### Table of shear modulus and density for crystals that contain oxygen

This table holds calculated shear modulus and density for 8 crystals that contain oxygen. The method was SevenNet-0, run in SevenNet.

| crystal | shear modulus (GPa) | density (g/cm³) |
|---|---|---|
| ZrHf2SnO8 (Pmmm) | 86 | 7.49 |
| Ba3Zr2SnO9 (Cmmm) | 86 | 6.26 |
| Mg3CdO4 (P2/m) | 68 | 4.81 |
| Ca2YRuO6 (C2/m) | 52 | 4.55 |
| ScTa2GaO8 (Cm) | 39 | 6.37 |
| TiFe2BiO6 (R3) | 38 | 6.40 |
| MgZn2Cd3O6 (Cm) | 28 | 5.61 |
| Ti2CdSnO6 (R3) | 25 | 5.40 |

No clear trend links the density to the shear modulus in these crystals.